**Data: electron affinity, minimum direct gap, mean nearest-neighbour distance and surface energy of films that contain tin**

11 films that contain tin, electron affinity, minimum direct gap, mean nearest-neighbour distance and surface energy. All values calculated with PBE in Quantum ESPRESSO.

| crystal | crystal structure | film | electron affinity (eV) | minimum direct gap (eV) | mean nearest-neighbour distance (Å) | surface energy (J/m²) |
|---|---|---|---|---|---|---|
| Ba2Sn(010) | Pnma | 11.4 Å | 2.2 | 0.21 | 3.475 | 0.4 |
| SnPb2S3(010) | P2_1/m | 4.2 Å | 3.2 | 1.70 | 2.680 | 0.1 |
| Sn5Se3S2(11-20) | R-3m | 8.4 Å | 3.7 | 0.98 | 2.730 | 0.2 |
| CdSnP2(11-20) | R3m | 8.5 Å | 4.6 | 0.55 | 2.506 | 0.5 |
| CaSnO3(001) | Pnma | 11.2 Å | 4.6 | 1.44 | 2.123 | 1.1 |
| HfSnO4(100) | P2_1/m | 11.3 Å | 4.9 | 2.02 | 2.000 | 1.1 |
| SnS2(110) | I-42d | 8.7 Å | 5.0 | 1.55 | 2.364 | 0.5 |
| TiSnO4(010) | Cmmm | 10.1 Å | 5.6 | 1.51 | 1.982 | 0.7 |
| SnSiO4(100) | Pmn2_1 | 9.0 Å | 6.0 | 0.34 | 1.820 | 1.1 |
| SnO2(001) | rutile | 6.5 Å | 6.2 | 0.74 | 2.004 | 1.6 |
| GeSnO4(100) | Pmn2_1 | 6.2 Å | 6.4 | 1.24 | 1.857 | 1.1 |

Surface energy and electron affinity tend to rise together: where surface energy is higher, electron affinity is mostly larger. Against the tendency: surface energy 1.1 J/m² for CaSnO3(001) and 0.5 J/m² for SnS2(110), electron affinity 4.6 eV and 5.0 eV. The electron affinity of CaSnO3(001) is thus smaller despite its higher surface energy. SnO2(001) has the highest surface energy in the table (1.6 J/m²), SnPb2S3(010) the lowest (0.1 J/m²).